This entry collects calculated values of the outward shift of the neighbours and defect formation energy for 10 point defects in crystals that contain niobium. All calculations were carried out in UPET 0.3.1 at the PET-OMat-S level.

```
crystal     crystal structure                                                      defect  mean outward shift of neighbours (Å)  defect formation energy (eV)
TiNbO4                   Pmma                         Ti-on-Nb antisite, cell of 24 atoms                                 −0.04                        −2.281
TiNbMoSi6                  P2                         Ti-on-Nb antisite, cell of 36 atoms                                 −0.02                        −0.081
Nb5Se4                   I4/m                 Nb vacancy (12-fold site), cell of 26 atoms                                 −0.01                         1.574
TaNb3AsP3                Pmm2  Ta-on-Nb antisite (next to 2 As and 4 P), cell of 32 atoms                                  0.00                         0.201
Nb2Al                P6_3/mmc          Al-on-Nb antisite (14-fold site), cell of 36 atoms                                  0.00                         0.390
NbP                    I4_1md                                 P vacancy, cell of 35 atoms                                  0.02                         2.016
HfTa2Nb2C5                R3m                  Nb vacancy (site 2 of 2), cell of 29 atoms                                  0.02                         4.243
TaNbVC3                  P3m1                                 V vacancy, cell of 23 atoms                                  0.05                         4.162
NbSiC2                   P3m1                  Nb vacancy (site 1 of 2), cell of 31 atoms                                  0.15                         3.082
TaNbPdS6                    –            S vacancy (site 5 of 6), sheet, cell of 26 atoms                                  0.18                         1.344
```

The defect formation energy and the outward shift of the neighbours tend to increase together: where the defect formation energy is higher, the outward shift of the neighbours is mostly larger too. The Nb vacancy in HfTa2Nb2C5 and the S vacancy in TaNbPdS6 illustrate that the relation is not strict: the Nb vacancy in HfTa2Nb2C5 has the higher defect formation energy of the two (4.243 eV against 1.344 eV), yet the smaller outward shift of the neighbours (0.02 Å against 0.18 Å). Separating the 3 crystals that contain carbon from the others gives mean defect formation energy values of 3.829 eV and 0.452 eV respectively. The highest defect formation energy in the table belongs to the Nb vacancy in HfTa2Nb2C5 (4.243 eV), the lowest to the Ti-on-Nb antisite in TiNbO4 (−2.281 eV). These are neutral defects. Their energies are referenced to atoms exchanged with the pure elements.